This table collects the minimum optical phonon frequency, maximum zone-centre phonon frequency without LO shift, mean nearest-neighbour distance and band gap of 6 crystals that contain potassium. Each value was calculated in the unnamed plane-wave code with r2SCAN+D4.

| crystal | structure | min. optical phonon at Γ (cm⁻¹) | max. phonon at Γ, no LO shift (cm⁻¹) | mean nearest-neighbour distance (Å) | band gap (eV) |
|---|---|---|---|---|---|
| K4Br3Cl | Im-3m | 40.92 | 131.9 | 3.3874 | 5.014 |
| K3SI | R3 | 34.06 | 229.0 | 3.1534 | 2.243 |
| KMg2InS4 | I-42m | 89.72 | 340.3 | 2.5313 | 2.967 |
| KBiO2 | P4mm | 151.99 | 340.5 | 2.3110 | 1.317 |
| KNa2AgO2 | I4mm | 89.32 | 539.1 | 2.1996 | 2.219 |
| KClO3 | P2_1/m | 56.81 | 991.7 | 1.7474 | 5.924 |

The ranking by maximum zone-centre phonon frequency without LO shift is the exact reverse of the ranking by mean nearest-neighbour distance. Of all entries, K4Br3Cl shows the largest mean nearest-neighbour distance and KClO3 the smallest, with values of 3.3874 Å and 1.7474 Å.